This entry records calculated lattice parameter a and minimum direct gap for 12 crystals with the cubic perovskite structure. All values were obtained with LAK as implemented in VASP.

\begin{tabular}{lrr}
\hline
crystal & a (Å) & minimum direct gap (eV) \\
\hline
CsPbI3 & 6.41 & 2.003 \\
PbTiO3 & 3.97 & 2.202 \\
CsPbCl3 & 5.69 & 2.793 \\
CaTiO3 & 3.88 & 3.021 \\
CsPbF3 & 4.83 & 3.224 \\
MgAgF3 & 3.91 & 3.305 \\
KCdCl3 & 5.23 & 3.612 \\
NaCdCl3 & 5.22 & 3.683 \\
LiCdCl3 & 5.21 & 3.718 \\
CsCaBr3 & 5.70 & 5.461 \\
CsMgF3 & 4.20 & 7.976 \\
RbMgF3 & 4.05 & 8.554 \\
\hline
\end{tabular}

No clear relation between the lattice parameter a and the minimum direct gap is apparent in this table. The lattice parameter a increases monotonically in the series LiCdCl3 5.21 Å, NaCdCl3 5.22 Å, KCdCl3 5.23 Å, in which one element descends through its group.